**Values of density of states near the Fermi level and density calculated for elemental crystals**

Calculations with WC, carried out in SIESTA 5.4.2, provided the density of states near the Fermi level and density of the 12 elemental crystals given in the table.

```
crystal  structure  DOS within 0.2 eV of the Fermi level (states/eV per atom)  density (g/cm³)
Pb             bcc                                                      0.585           11.148
La        P6_3/mmc                                                      1.472            6.667
Sb           Pm-3m                                                      0.478            6.947
Ti             bcc                                                      2.171            4.772
Pb             hcp                                                      0.530           11.227
Nb             bcc                                                      1.489            8.719
Sn          I4/mmm                                                      0.539            7.236
Pb             fcc                                                      0.492           11.161
Sn           Pm-3m                                                      0.563            6.941
Sn            Ia-3                                                      0.298            6.168
Hf             fcc                                                      1.410           13.761
Cr             bcc                                                      0.674            7.698
```

No clear relation between the density and the density of states near the Fermi level is apparent in this table. The density ranges from 4.772 g/cm³ for Ti to 13.761 g/cm³ for Hf.